## Crystals of space group P2_1/c: calculated volume per atom, density and band gap

The volume per atom, density and band gap of 9 crystals of space group P2_1/c have been calculated with PBE, using the unnamed plane-wave code. The results are collected in the following table. It should be kept in mind that the mean atomic mass is given by the formula alone.

| crystal | volume per atom (Å³) | mean atomic mass (u) | density (g/cm³) | band gap (eV) |
|---|---|---|---|---|
| PN | 10.18 | 22.5 | 3.67 | 1.04 |
| Na | 36.70 | 23.0 | 1.04 | 0.00 |
| C2S3 | 25.28 | 24.0 | 1.58 | 1.89 |
| CuO | 11.31 | 39.8 | 5.84 | 1.16 |
| ZrO2 | 12.02 | 41.1 | 5.67 | 3.66 |
| SnO2 | 12.58 | 50.2 | 6.63 | 0.68 |
| AlAs4 | 21.85 | 65.3 | 4.96 | 0.00 |
| HfO2 | 11.83 | 70.2 | 9.85 | 4.04 |
| Ta2F | 16.26 | 127.0 | 12.96 | 0.00 |

A tendency is seen for the density to rise with the mean atomic mass: a higher mean atomic mass mostly goes with a higher density. One exception is given by AlAs4, whose mean atomic mass (65.3 u) is higher than that of CuO (39.8 u) while its density (4.96 g/cm³) is lower than that of CuO (5.84 g/cm³). Although the atoms of AlAs4 are heavier on average, its density is lower than that of CuO. The reason is that more room is taken up per atom in AlAs4, 21.85 Å³ compared with 11.31 Å³, and density is given by the mean atomic mass over the volume per atom. The highest density in the table is found for Ta2F (12.96 g/cm³), the lowest for Na (1.04 g/cm³).

The band gaps given by PBE are usually smaller than measured values.